### Maximum shift of a host atom and gap between filled and empty levels of tin interstitials

We calculate the maximum shift of a host atom and gap between filled and empty levels of 10 tin interstitials with r2SCAN in VASP, and the following table reports the results.

```
crystal      crystal structure                             defect  max. shift of a host atom (Å)  gap between filled and empty levels (eV)
Cs2SnI4BrCl               I4mm  Sn interstitial, cell of 37 atoms                           0.37                                      0.00
GeSnSeS                    R3m  Sn interstitial, cell of 29 atoms                           1.43                                      0.06
PtSnSeS3                  Ima2  Sn interstitial, cell of 25 atoms                           0.09                                      0.00
Si5SnN8                     Pm  Sn interstitial, cell of 29 atoms                           0.93                                      1.84
SnC                       P3m1  Sn interstitial, cell of 31 atoms                           0.93                                      0.43
PdSnS                   Pca2_1  Sn interstitial, cell of 25 atoms                           1.22                                      0.00
Si3Sn                    P-4m2  Sn interstitial, cell of 33 atoms                           2.47                                      0.00
YNbNi2Sn2                  R3m  Sn interstitial, cell of 25 atoms                           2.37                                      0.00
SiGeSn2O8                   C2  Sn interstitial, cell of 25 atoms                           0.76                                      1.69
ZrHf2SnO8                I-42m  Sn interstitial, cell of 25 atoms                           0.70                                      1.01
```

In this table the gap between filled and empty levels and the maximum shift of a host atom show no clear relation. The mean gap between filled and empty levels is 1.18 eV among the 3 crystals that contain silicon and 0.21 eV among the others.